Using UPET with PET-MAD-S 1.6, I obtained the lattice parameter a and formation energy of 8 crystals of space group P2 that contain silicon, listed in the table below.

\begin{tabular}{lrr}
\hline
crystal & a (Å) & formation energy (eV/atom) \\
\hline
Si4GeSn3 & 5.869 & 0.14 \\
ZrTiNb4Si12 & 4.798 & -0.52 \\
ZrTiTa4Si12 & 4.771 & -0.48 \\
TaNbMoSi6 & 4.682 & -0.46 \\
TiNbMoSi6 & 4.669 & -0.49 \\
TiTaVSi6 & 4.640 & -0.48 \\
ZrTiV4Si12 & 4.624 & -0.44 \\
TaVMoSi6 & 4.621 & -0.43 \\
\hline
\end{tabular}

- I obtain the highest formation energy for Si4GeSn3, with 0.14 eV/atom, and the lowest for ZrTiNb4Si12, with −0.52 eV/atom.
- The formation energy and the lattice parameter a do not appear to be related in any clear way here.
- Replacing one element by the elements below it in the same group does not change the formation energy in one direction, as the series ZrTiV4Si12 −0.44 eV/atom, ZrTiNb4Si12 −0.52 eV/atom, ZrTiTa4Si12 −0.48 eV/atom shows.